This section reports calculated values of the gap between filled and empty levels and defect formation energy for 6 point defects in crystals that contain tin. All calculations were carried out in CP2K at the rev-vdW-DF2 level.

```
crystal    crystal structure                                                                        defect  gap between filled and empty levels (eV)  defect formation energy (eV)
PtSnS4                  P2/m  S-on-Pt antisite, −2.25% biaxial strain in the (001) plane, cell of 24 atoms                                      0.67                         2.101
SnPbTeSe                 R3m                                                  Sn vacancy, cell of 27 atoms                                      0.00                         1.716
PtSnSe2S2               P3m1                                            S-on-Sn antisite, cell of 24 atoms                                      0.48                         1.280
PtSn2Se5S               P3m1                             Se-on-Sn antisite (site 1 of 2), cell of 36 atoms                                      0.00                         1.216
SnSb2Te4                R-3m                                                  Sb vacancy, cell of 27 atoms                                      0.00                         1.102
Si3Sn3N8                  Pm                             Si-on-Sn antisite (site 2 of 3), cell of 28 atoms                                      1.50                        −4.115
```

The gap between filled and empty levels and the defect formation energy do not appear to be related in any systematic way for these crystals. For the rest of the table the mean gap between filled and empty levels is 0.72 eV, whereas for the 3 crystals that contain selenium it is 0.16 eV. Each defect is taken as neutral. The energies assume that atoms are exchanged with the pure elements.